The table below lists the volume per atom, density, formation energy and density of states near the Fermi level of 10 crystals of space group C2/m, as calculated with PBEsol in VASP.

| crystal | volume per atom (Å³) | density (g/cm³) | formation energy (eV/atom) | DOS within 0.2 eV of the Fermi level (states/eV per atom) |
|---|---|---|---|---|
| Hf2TaNbC4 | 11.53 | 12.2 | −0.880 | 0.3 |
| TiTa3C4 | 10.73 | 12.4 | −0.775 | 0.3 |
| InCo2CuO4 | 10.63 | 7.0 | −0.942 | 0.4 |
| BiSb6 | 29.41 | 7.6 | 0.032 | 0.5 |
| HfTa | 19.43 | 15.4 | 0.108 | 1.3 |
| Zr3HfN4 | 11.69 | 9.0 | −1.977 | 0.3 |
| Al5Fe2Ni3 | 11.58 | 6.1 | −0.565 | 0.5 |
| In2WMoAs2 | 17.55 | 10.4 | 0.209 | 0.7 |
| Sr2NbRuO6 | 12.36 | 6.3 | −2.561 | 0.3 |
| ZrTaCo4Si4 | 12.76 | 8.1 | −0.734 | 0.5 |

As a rule, though not always, the crystals whose volume per atom is larger are also those whose density of states near the Fermi level is higher. Compare Zr3HfN4 with InCo2CuO4. The volume per atom of Zr3HfN4 is 11.69 Å³, that of InCo2CuO4 10.63 Å³, and yet the density of states near the Fermi level of Zr3HfN4 (0.3 states/eV per atom) is lower than that of InCo2CuO4 (0.4 states/eV per atom). Another counter-example is provided by BiSb6 and In2WMoAs2. Of the two, BiSb6 has the larger volume per atom (29.41 Å³ against 17.55 Å³), but its density of states near the Fermi level (0.5 states/eV per atom) is lower than that of In2WMoAs2 (0.7 states/eV per atom). Looking down the column for volume per atom, we find the largest value for BiSb6 (29.41 Å³) and the smallest for InCo2CuO4 (10.63 Å³).